Here we look at 6 sheets that contain sulfur. For each one, the table gives the electron affinity and ionisation energy, calculated with optB88-vdW using CP2K. These calculations did not relax the structures themselves. The structures had already been relaxed with r2SCAN+D3(BJ).

```
crystal             form  electron affinity (eV)  ionisation energy (eV)
Sb2S2O          2 layers                   3.829                     5.4
WMoSe2S2        2 layers                   4.187                     5.4
ZrHf2Te2S4      2 layers                   5.202                     5.7
ZrHf2Se4S2  single layer                   5.265                     6.1
HfS2        single layer                   5.355                     6.8
ZrHfSn2S8   single layer                   5.596                     7.0
```

Of all the crystals in the table, ZrHfSn2S8 has the largest electron affinity, at 5.596 eV, and Sb2S2O has the smallest electron affinity, at 3.829 eV. There is a tendency in the table: where the ionisation energy is higher, the electron affinity is usually larger as well. It is a tendency, not a strict law, so some crystals may not follow it. On average, the electron affinity is 5.354 eV for the 3 crystals that contain zirconium and 4.457 eV for all the others.